For 10 sheets that contain selenium, the interlayer binding energy, mean nearest-neighbour distance and layer spacing were calculated with PET-OMat-S+D3(BJ), using UPET 0.3.1, and are collected in the table below.

```
crystal                            form  binding energy of the two layers (J/m²)  mean nearest-neighbour distance (Å)  layer spacing (Å)
PtSe2              parallel, Se over Se                                     0.32                               2.5165               6.05
Sc2CdSe4  parallel, Se over a deeper Se                                     0.30                               2.5543              13.06
TiSe2              parallel, Se over Ti                                     0.45                               2.5643               6.10
Bi2Se3    parallel, Se over a deeper Se                                     0.35                               2.9023               9.54
MoSe2              parallel, Se over Mo                                     0.52                               2.5272               6.36
HfSe2     parallel, Se over a deeper Se                                     0.40                               2.6697               6.09
PtSeS           turned 180°, Se over Se                                     0.53                               2.4425               5.14
GeSeS            turned 180°, S over Ge                                     0.33                               2.4790               5.93
Bi2TeSe2        turned 180°, Se over Bi                                     0.33                               2.9434               9.92
Sb2Te2Se  parallel, Se over a deeper Te                                     0.39                               2.9510               9.78
```

On the whole, the layer spacing and the mean nearest-neighbour distance rise together: where the layer spacing is larger, the mean nearest-neighbour distance is mostly larger too. Compare Sc2CdSe4 with Bi2Se3: the layer spacing is larger for Sc2CdSe4 (13.06 Å) than for Bi2Se3 (9.54 Å), while the mean nearest-neighbour distance of Sc2CdSe4 (2.5543 Å) is smaller than that of Bi2Se3 (2.9023 Å). This is an exception to the tendency. The tendency is broken once more by MoSe2 and HfSe2. For MoSe2 we find a layer spacing of 6.36 Å, and for HfSe2 one of 6.09 Å, so MoSe2 has the larger layer spacing. Its mean nearest-neighbour distance, however, is 2.5272 Å and therefore smaller than the 2.6697 Å found for HfSe2. The largest layer spacing belongs to Sc2CdSe4, at 13.06 Å. The smallest layer spacing belongs to PtSeS, at 5.14 Å.